Listed below are the distance to the site's neighbours and density of states near the Fermi level of 20 point defects in crystals that contain strontium. The numbers come from calculations with PBE as the method and VASP as the code.

| crystal | crystal structure | defect | mean distance to neighbours (Å) | DOS within 0.4 eV of the Fermi level (states/eV per atom) |
|---|---|---|---|---|
| SrFeCO2 | P4/mmm | Cr-doped, cell of 30 atoms | 1.9225 | 0.415 |
| BaSrZn2Ge2 | P-6m2 | La-doped, cell of 24 atoms | 3.4602 | 0.429 |
| SrAl2Si2 | P-3m1 | Zn-doped, cell of 30 atoms | 2.5655 | 0.175 |
| Sr2CoH6 | Fm-3m | Sb-doped, cell of 36 atoms | 2.8300 | 0.123 |
| SrFeNO2 | P4/mmm | 16.7% C | 1.7665 | 0.481 |
| Sr2TiTaO6 | P4/mmm | 25% Bi | 2.8599 | 0.366 |
| Sr2TiNbO6 | P4/mmm | 8.33% As | 2.3693 | 0.173 |
| SrCu2Sb2 | P4/nmm | 25% Au | 2.8703 | 0.285 |
| SrPd2As2 | I4/mmm | 10% Ag | 2.6758 | 0.413 |
| SrCo2As2 | I4/mmm | Ni-doped, cell of 25 atoms | 2.3696 | 0.724 |
| BaSrHfTaO6 | F-43m | Sb-doped, cell of 40 atoms | 2.2427 | 0.118 |
| Sr2Co2O5 | P4/mmm | 12.5% Mn | 1.8839 | 0.528 |
| SrZrIn6 | P4/mmm | 16.7% Al | 3.2281 | 0.491 |
| SrCaCu2O4 | I4/mmm | 12.5% Au | 2.0521 | 0.188 |
| SrAuSi3 | I4mm | Ag-doped, cell of 25 atoms | 2.5760 | 0.291 |
| BaSrTa2O6 | P4/mmm | 4.17% N | 2.0122 | 0.239 |
| SrAg5 | P6/mmm | 25% K | 3.6018 | 0.338 |
| SrIn2 | P6_3/mmc | Y-doped, cell of 24 atoms | 3.5957 | 0.258 |
| Sr2CuI2O2 | – | 12.5% La, sheet | 2.4461 | 0.108 |
| Sr5Ca3 | I4/mmm | La-doped, cell of 32 atoms | 4.0981 | 1.340 |

Between the density of states near the Fermi level and the distance to the site's neighbours, no consistent trend can be seen here. No crystal here exceeds La-doped Sr5Ca3 in density of states near the Fermi level, which reaches 1.340 states/eV per atom, and none falls below Sr2CuI2O2 with 12.5% La, which comes to 0.108 states/eV per atom.